Formation energy and density across crystals of three elements

This entry collects formation energy and density of 12 crystals of three elements. We calculated everything with PBEsol, using VASP. The mean atomic mass is not a calculated result. It follows directly from the formula.

<table>
<tr><th>crystal</th><th>structure</th><th>mean atomic mass (u)</th><th>formation energy (eV/atom)</th><th>density (g/cm³)</th></tr>
<tr><td>Cr6CoMo</td><td>P-6m2</td><td>58</td><td>0.389</td><td>8.219</td></tr>
<tr><td>In4Sb3N</td><td>P-43m</td><td>105</td><td>0.126</td><td>6.050</td></tr>
<tr><td>AuBS2</td><td>P3m1</td><td>68</td><td>0.091</td><td>7.197</td></tr>
<tr><td>MnFe4Co</td><td>Pm</td><td>56</td><td>0.050</td><td>8.627</td></tr>
<tr><td>MgCo6Sn6</td><td>P6/mmm</td><td>84</td><td>−0.127</td><td>8.947</td></tr>
<tr><td>Ag3IBr2</td><td>P-6m2</td><td>102</td><td>−0.311</td><td>6.844</td></tr>
<tr><td>AgPd2Sn</td><td>Pmm2</td><td>110</td><td>−0.355</td><td>11.159</td></tr>
<tr><td>TiAlRu</td><td>Amm2</td><td>59</td><td>−0.405</td><td>6.426</td></tr>
<tr><td>Ga3AlN4</td><td>Pm-3m</td><td>37</td><td>−0.471</td><td>6.629</td></tr>
<tr><td>ZrNi2Sb</td><td>P6_3/mmc</td><td>83</td><td>−0.622</td><td>8.838</td></tr>
<tr><td>La4AsN3</td><td>Pm-3m</td><td>84</td><td>−1.114</td><td>6.640</td></tr>
<tr><td>Ti3Nb2N5</td><td>Immm</td><td>40</td><td>−1.665</td><td>6.768</td></tr>
</table>

- Sorting by mean atomic mass leaves the formation energy column without any clear trend.
- Splitting the table: the 3 crystals that contain cobalt average 0.104 eV/atom in formation energy, the rest −0.525 eV/atom.
- The formation energy of Cr6CoMo is highest in the table at 0.389 eV/atom, while that of Ti3Nb2N5 is lowest at −1.665 eV/atom.